What this table holds is the density and lattice parameter a of 13 crystals of space group P-43m that contain selenium. None of it is measured: every value comes from SevenNet-l3i5 calculations run in SevenNet.

```
crystal,density (g/cm³),a (Å)
Na3CaYSe4,3.01,6.5669
Na3CaLaSe4,3.17,6.6621
Na3CaBiSe4,3.55,6.6673
Na3CaLuSe4,3.61,6.5107
MnBe3Se4,4.20,5.3990
Mn3BeSe4,4.25,5.7613
Zn4Se3S,4.84,5.6682
Zn4Se3O,5.22,5.4686
NbCu3Se4,5.35,5.7074
Cd4TeSe3,5.38,6.3095
Cd4Te3Se,5.44,6.5288
Cu3Ag2Se4,6.02,5.8408
Zr3HfSe8,6.17,6.6312
```

Knowing the density of a crystal here doesn't tell you much about its lattice parameter a, since the two aren't related in any obvious way. Na3CaBiSe4 comes out with the largest lattice parameter a in the table, 6.6673 Å, while MnBe3Se4 has the smallest, 5.3990 Å. The 4 crystals that contain calcium have a mean lattice parameter a of 6.6018 Å, while the others average 5.9239 Å.